Using VASP 6.6.1 with r2SCAN (shifted to the B1WC gap), the extinction coefficient at 589 nm, reflectance at 589 nm and extinction coefficient at 193 nm were calculated for 7 crystals of four elements, and the results are gathered in the table.

| crystal | structure | extinction coefficient at 589 nm | reflectance at 589 nm (%) | extinction coefficient at 193 nm |
|---|---|---|---|---|
| AlGa4In3As8 | Pm | 0.28 | 32.6 | 2.8 |
| AlGa4In3N8 | Pm | 0.11 | 19.5 | 1.1 |
| AlGa4In3P8 | Pm | 0.04 | 27.7 | 3.0 |
| Mg5HgSe2S4 | P3m1 | 0.00 | 15.5 | 0.9 |
| Ga2TeSeS | Cc | 0.00 | 20.9 | 2.1 |
| Mg4ZnHgO6 | P-3m1 | 0.00 | 12.1 | 0.5 |
| Mg4ZnCdO6 | P-3m1 | 0.00 | 8.8 | 0.4 |

- Broadly, crystals with a higher extinction coefficient at 193 nm also tend to have a higher reflectance at 589 nm.
- Not every crystal follows this pattern. Compare AlGa4In3P8 and AlGa4In3As8, whose extinction coefficient at 193 nm values are 3.0 and 2.8, respectively. Although the extinction coefficient at 193 nm of AlGa4In3P8 is higher, its reflectance at 589 nm (27.7 %) is lower than that of AlGa4In3As8 (32.6 %).
- Moving one element down its group does not shift the extinction coefficient at 193 nm the same way at every step, as the series AlGa4In3N8 1.1, AlGa4In3P8 3.0, AlGa4In3As8 2.8 shows.
- The highest extinction coefficient at 193 nm in the table belongs to AlGa4In3P8 (3.0), and the lowest to Mg4ZnCdO6 (0.4).